Each of the 19 sheets that contain chlorine in the table was calculated with PBE+D3(BJ) using GPAW, and the columns give their band gap and electron affinity.

| crystal | form | band gap (eV) | electron affinity (eV) |
|---|---|---|---|
| TiNiCl6 | single layer | 1.3 | 5.584 |
| CdBiClO2 | single layer | 3.2 | 3.743 |
| YCl3 | 2 layers | 4.8 | 3.466 |
| AlAgCl4 | 4 layers | 2.9 | 3.536 |
| Bi2PICl2 | single layer | 1.2 | 3.901 |
| MgZnCl4 | 3 layers | 4.5 | 3.580 |
| TiCdCl6 | single layer | 2.0 | 5.766 |
| LiBiCl4 | 3 layers | 2.8 | 4.594 |
| Mg2BrCl3 | single layer | 5.6 | 2.243 |
| NaNbCl6 | 2 layers | 2.3 | 5.371 |
| MgCl2 | parallel, Cl over a deeper Cl | 5.9 | 2.539 |
| GaTeCl | 2 layers | 2.2 | 4.303 |
| AlGaCl6 | single layer | 3.9 | 3.995 |
| NbS2Cl2 | single layer | 1.6 | 4.002 |
| BeCl2 | 4 layers | 5.8 | 1.758 |
| MnPbI2Cl2 | 2 layers | 1.9 | 4.006 |
| Cd2I3Cl | single layer | 2.3 | 4.033 |
| Ga2Te2ICl | 4 layers | 1.5 | 4.126 |
| In2NCl | single layer | 1.0 | 4.558 |

The largest band gap in the table belongs to MgCl2 (5.9 eV), the smallest to In2NCl (1.0 eV). As a rule, though not always, a crystal with a larger electron affinity has a smaller band gap.

The trend does not hold for LiBiCl4 and Bi2PICl2. With 4.594 eV, LiBiCl4 has the larger electron affinity (against 3.901 eV for Bi2PICl2), but its band gap is larger: 2.8 eV against 1.2 eV. Among the entries, 3 crystals contain magnesium. Their band gap averages 5.3 eV, while the others average 2.5 eV.